Each row gives one of 15 films with (110) faces, with the ionisation energy, electron affinity and band gap calculated with revPBE in GPAW. The crystal structures were relaxed with PBE beforehand.

```
crystal       crystal structure                   film  ionisation energy (eV)  electron affinity (eV)  band gap (eV)
TiPtSi(110)        half-Heusler                 10.4 Å                     4.1                    3.90            0.2
GaSb(110)           zinc blende                 13.2 Å                     4.3                    3.76            0.5
CuBr(110)           zinc blende                  6.1 Å                     4.6                    2.86            1.7
PbTe(110)             rock salt                  9.3 Å                     4.7                    3.70            1.0
Ga2SbP(110)                   –  9 Å, P at the surface                     4.7                    4.32            0.4
SiGeSn2(110)               C2/m        6.1 Å, H-capped                     5.0                    3.28            1.7
CuInS2(110)               I-42d                  7.9 Å                     5.0                    4.29            0.7
CdTe(110)           zinc blende                 11.7 Å                     5.2                    3.80            1.4
AlCuTe2(110)              I-42d                  4.3 Å                     5.2                    3.25            2.0
SrCO3(110)                 Pnma                 11.2 Å                     5.4                    1.97            3.5
GaP(110)            zinc blende                  3.9 Å                     5.6                    3.58            2.0
CdSe(110)           zinc blende                 13.2 Å                     5.6                    4.43            1.2
GaCuS2(110)               I-42d                  3.8 Å                     5.7                    3.48            2.2
InAgS2(110)               I-42d                  8.4 Å                     5.7                    4.51            1.2
SiO2(110)                C222_1                  4.4 Å                     7.9                    2.05            5.9
```

The electron affinity mostly falls as the band gap rises across the table. Compared with TiPtSi(110), InAgS2(110) has the larger band gap (1.2 eV against 0.2 eV) and still the larger electron affinity (4.51 eV against 3.90 eV). A further exception: CdSe(110) has a larger band gap than GaSb(110) (1.2 eV against 0.5 eV), while the electron affinity of CdSe(110) (4.43 eV) is larger than that of GaSb(110) (3.76 eV). The band gap ranges from 0.2 eV for TiPtSi(110) to 5.9 eV for SiO2(110).